# Volume per atom and minimum optical phonon frequency of crystals that contain phosphorus

The table below lists the volume per atom and minimum optical phonon frequency of 9 crystals that contain phosphorus, calculated with r2SCAN in VASP 6.6.1.

```
crystal    structure  volume per atom (Å³)  min. optical phonon at Γ (cm⁻¹)
BP              R-3m                 11.68                              212
AlB3P4          Amm2                 13.86                              129
AlBP2          P-4m2                 15.84                              204
Ga4As3P           Cm                 22.09                               62
Ga4Sb2AsP        I-4                 24.87                               70
BaMg2AsP        P3m1                 25.99                               94
In3AsP2         Imm2                 26.62                               60
SiSnP2          P3m1                 26.79                               75
BaPbPBr         Pmm2                 44.70                              −36
```

The volume per atom ranges from 11.68 Å³ for BP to 44.70 Å³ for BaPbPBr. As a rule, though not without exception, a crystal with a higher minimum optical phonon frequency has a smaller volume per atom. Compare BaMg2AsP and Ga4As3P: the minimum optical phonon frequency is 94 cm⁻¹ for BaMg2AsP and 62 cm⁻¹ for Ga4As3P, so BaMg2AsP has the higher minimum optical phonon frequency. Its volume per atom, however, is larger: 25.99 Å³ against 22.09 Å³. The 3 crystals that contain boron have a mean volume per atom of 13.79 Å³. The others have a mean of 28.51 Å³.

The table of phonon frequencies should be read with one convention in mind: a negative value marks an imaginary frequency. Where such a value occurs, the structure is not stable in this form.